# Table of formation energy, c-axis phonon-limited resistivity at 300 K and basal-plane Drude plasma energy for crystals of the CdI2 type

The table holds 14 crystals of the CdI2 type with their formation energy, c-axis phonon-limited resistivity at 300 K and basal-plane Drude plasma energy, all calculated with r2SCAN using the unnamed plane-wave code.

```
crystal  formation energy (eV/atom)  c-axis phonon-limited resistivity at 300 K (μΩ cm)  basal-plane Drude plasma energy (eV)
Nb2C                         -0.620                                                  20                                   3.0
SrSi2                        -0.421                                                  35                                   3.2
Ti2O                         -1.991                                                  12                                   3.2
CaSi2                        -0.412                                                  33                                   3.2
Ta2C                         -0.731                                                  12                                   3.7
BaSi2                        -0.424                                                  49                                   3.7
Hf2N                         -1.362                                                  38                                   4.1
Ta2Si                         0.001                                                  28                                   4.4
Ag2F                         -0.847                                                  79                                   5.6
TiMo2                        -0.125                                                  16                                   5.9
Cu2Rh                         0.041                                                   8                                   7.0
Cu2Ir                         0.062                                                   8                                   7.1
TaW2                         -0.083                                                   4                                   7.2
Cu2Ru                         0.205                                                  17                                   7.4
```

I get the lowest formation energy for Ti2O (-1.991 eV/atom) and the highest formation energy for Cu2Ru (0.205 eV/atom). The formation energy and the basal-plane Drude plasma energy tend to rise together in this table, although a few rows break the pattern. CaSi2 and Ag2F do not fit the trend: formation energy -0.412 eV/atom against -0.847 eV/atom, yet basal-plane Drude plasma energy 3.2 eV against 5.6 eV, so the basal-plane Drude plasma energy of CaSi2 is lower. I followed one element down its group: CaSi2 -0.412 eV/atom, SrSi2 -0.421 eV/atom, BaSi2 -0.424 eV/atom. The formation energy falls at every step. Mean formation energy: 0.103 eV/atom over the 3 crystals that contain copper, -0.638 eV/atom over all others.